**Formation energy and volume per atom across crystals of space group R-3m**

VASP 6.6.1 calculations with PBE give the formation energy and volume per atom of the 15 crystals of space group R-3m listed here. The column of mean atomic mass follows directly from each formula. Volumes from PBE are usually slightly larger than measured, making densities slightly too low.

```
crystal       formation energy (eV/atom)  mean atomic mass (u)  volume per atom (Å³)
LaMg2Ni9                           −0.25                 59.65                 13.65
KLaCl4                             −2.29                 53.30                 30.95
ZrTaB2                             −0.55                 73.45                 13.32
Mn4Co11Si5                         −0.41                 50.42                 11.07
Mg6ZnS7                            −1.29                 31.12                 17.65
TiZn                               −0.04                 56.62                 16.00
Zr2HfNb2O10                        −2.96                 47.12                 10.82
Er2Mn5Fe6Co6                       −0.04                 68.31                 12.82
Mg8As4BrCl3                        −0.93                 42.52                 22.36
ZnSn3S4                            −0.38                 68.72                 22.80
Mg4SiGe                            −0.21                 32.99                 21.70
Y4MgScFe2                           0.19                 67.07                 23.66
K2CdSe2O6                          −1.29                 40.41                 17.11
Cd2PI                              −0.19                 95.67                 26.31
MgSn3S4                            −0.61                 63.58                 23.36
```

Extremes of volume per atom: KLaCl4 at 30.95 Å³ and Zr2HfNb2O10 at 10.82 Å³. Here the mean atomic mass does not follow the volume per atom in any evident way. The volume per atom barely separates Mg8As4BrCl3 (22.36 Å³) from ZnSn3S4 (22.80 Å³), whereas the mean atomic mass does: 42.52 u against 68.72 u.